**Crystals of space group P2/m and their volume per atom and density**

Table entries give the volume per atom and density for 8 crystals of space group P2/m. These values come from PET-OMAD-S calculations carried out in UPET 0.3.1. Mean atomic masses are taken from the formula of each crystal.

| crystal | volume per atom (Å³) | density (g/cm³) | mean atomic mass (u) |
|---|---|---|---|
| MgGaTe2I | 30.746 | 5.143 | 95.23 |
| WMo | 15.530 | 14.959 | 139.90 |
| TiTaRe2 | 15.354 | 16.255 | 150.31 |
| CuW3 | 14.799 | 17.254 | 153.77 |
| ScInN2 | 11.864 | 6.571 | 46.95 |
| ScGaN2 | 10.334 | 5.732 | 35.67 |
| Ti2TaNbN4 | 9.916 | 8.909 | 53.20 |
| ScAlN2 | 9.773 | 4.246 | 24.99 |

The density ranges from 4.246 g/cm³ for ScAlN2 to 17.254 g/cm³ for CuW3. The table shows a tendency for the mean atomic mass to grow as the density grows. ScInN2 and MgGaTe2I run against this tendency. ScInN2 has the higher density (6.571 g/cm³ against 5.143 g/cm³), yet its mean atomic mass is lower (46.95 u against 95.23 u). The density of MgGaTe2I is lower than that of ScInN2 despite its heavier atoms. The explanation lies in the volume per atom. For MgGaTe2I it is 30.746 Å³, and for ScInN2 it is 11.864 Å³. Density is the mean atomic mass divided by this volume, so the larger volume of MgGaTe2I accounts for the difference.